Point defects in crystals that contain antimony: maximum shift of a host atom and outward shift of the neighbours

This table covers maximum shift of a host atom and outward shift of the neighbours for 14 point defects in crystals that contain antimony. The numbers come from calculations. They were run in UPET with PET-OMat-S.

\begin{tabular}{lrrrr}
\hline
crystal & crystal structure & defect & max. shift of a host atom (Å) & mean outward shift of neighbours (Å) \\
\hline
Ga3Sb2As & I-4m2 & Ga vacancy (next to 4 Sb), cell of 29 atoms & 0.38 & -0.37 \\
Al3In3SbAs5 & P3m1 & Al vacancy (next to 1 As and 3 Sb), cell of 35 atoms & 0.40 & -0.32 \\
GaIn2Sb2As & Pmn2\_1 & In vacancy (next to 3 As and 1 Sb), cell of 23 atoms & 0.36 & -0.24 \\
Al6InSb7 & R3m & Sb vacancy (site 6 of 7), cell of 41 atoms & 0.85 & -0.24 \\
Ga2InSbAs2 & Imm2 & Ga-on-In antisite, −1\% biaxial strain in the (001) plane, cell of 30 atoms & 0.14 & -0.13 \\
AlGa5Sb2As4 & Cm & Ga vacancy (site 4 of 5), cell of 23 atoms & 0.16 & -0.13 \\
Al7GaSb4As4 & Cm & As vacancy (site 2 of 4), cell of 31 atoms & 0.69 & -0.13 \\
Na3Sb & P6\_3/mmc & Na vacancy (11-fold site), cell of 23 atoms & 0.32 & -0.12 \\
AlSb & wurtzite & Al-on-Sb antisite, +1\% biaxial strain in the (0001) plane, cell of 36 atoms & 0.11 & -0.11 \\
TiCoSb & half-Heusler & Co vacancy, cell of 23 atoms & 0.04 & -0.04 \\
Ga6Sb2As3P & Cm & Ga-on-As antisite (site 3 of 3), cell of 24 atoms & 0.09 & -0.03 \\
AlGa3InSb5 & R3m & Al-on-Ga antisite (site 2 of 3), cell of 30 atoms & 0.00 & 0.00 \\
LaSb2As3 & P-6m2 & Sb vacancy, cell of 23 atoms & 0.25 & 0.11 \\
Sb2TeSeS & – & S vacancy, sheet, cell of 34 atoms & 0.26 & 0.23 \\
\hline
\end{tabular}

The Sb vacancy in Al6InSb7 has the largest maximum shift of a host atom in the table, at 0.85 Å. The Al-on-Ga antisite in AlGa3InSb5 has the smallest, at 0.00 Å. The maximum shift of a host atom tends to go against the outward shift of the neighbours. Crystals whose outward shift of the neighbours is larger mostly have a maximum shift of a host atom that is smaller. The S vacancy in Sb2TeSeS and the Al-on-Sb antisite in AlSb break this trend. The S vacancy in Sb2TeSeS has the larger outward shift of the neighbours of the two, 0.23 Å against -0.11 Å. Yet its maximum shift of a host atom is larger: 0.26 Å against 0.11 Å. The Sb vacancy in LaSb2As3 and the Co vacancy in TiCoSb likewise go against the tendency. The outward shift of the neighbours of the Sb vacancy in LaSb2As3 is 0.11 Å, and that of the Co vacancy in TiCoSb is -0.04 Å. The larger outward shift of the neighbours belongs to the Sb vacancy in LaSb2As3. Even so, the Sb vacancy in LaSb2As3 has the larger maximum shift of a host atom. Its value is 0.25 Å, compared with 0.04 Å for the Co vacancy in TiCoSb.